The table covers 8 films with (0001) faces. Its columns give the surface energy and density of states near the Fermi level, computed with PBEsol in VASP.

```
crystal      crystal structure    film  surface energy (J/m²)  DOS within 0.2 eV of the Fermi level (states/eV per atom)
Pb(0001)                   hcp  11.7 Å                  0.327                                                       0.52
Ni(0001)                   hcp   8.0 Å                  2.211                                                       2.00
GaFe3(0001)           P6_3/mmc   8.2 Å                  2.167                                                       0.83
TaMo4(0001)               R-3m   4.6 Å                  3.156                                                       1.17
Au(0001)                   hcp  21.9 Å                  0.970                                                       0.31
Cd(0001)                   hcp  22.6 Å                  0.329                                                       0.22
NbSi2(0001)             P6_422  11.0 Å                  2.536                                                       0.75
VGe2(0001)              P6_222   8.8 Å                  1.763                                                       0.81
```

TaMo4(0001) has the highest surface energy in the table, at 3.156 J/m². Pb(0001) has the lowest surface energy, at 0.327 J/m². On the whole, a crystal with a higher surface energy also has a higher density of states near the Fermi level. This is a tendency, not a law. NbSi2(0001) is an exception. Its surface energy is higher than that of GaFe3(0001) (2.536 J/m² against 2.167 J/m²). Yet its density of states near the Fermi level is lower: 0.75 states/eV per atom against 0.83 states/eV per atom.